## Computed formation energy, density and volume per atom for crystals that contain silicon

I computed the formation energy, density and volume per atom for 6 crystals that contain silicon with PBEsol, using VASP, and collect the results in the following table. I obtained the mean atomic mass from the formula of each crystal, not from the calculations.

| crystal | structure | formation energy (eV/atom) | density (g/cm³) | volume per atom (Å³) | mean atomic mass (u) |
|---|---|---|---|---|---|
| HfSiGe2 | P-4m2 | 0.400 | 6.031 | 24.215 | 88.0 |
| Al6Si | C2/m | 0.036 | 2.848 | 15.824 | 27.1 |
| Li3La3Si4 | Amm2 | -0.257 | 4.135 | 22.084 | 55.0 |
| WMoSi3Ge | Pm | -0.416 | 8.809 | 13.719 | 72.8 |
| NbNi2Si2 | I4/mmm | -0.658 | 6.990 | 12.660 | 53.3 |
| HfCoNiSi2 | P4/nmm | -0.838 | 8.937 | 13.091 | 70.5 |

The density and the formation energy tend to move in opposite directions: where the density is higher, the formation energy is mostly lower. Not every pair follows this. For HfSiGe2 the density is 6.031 g/cm³ and for Al6Si it is 2.848 g/cm³, so HfSiGe2 has the higher density, yet the formation energy of HfSiGe2, 0.400 eV/atom, is higher than that of Al6Si, 0.036 eV/atom.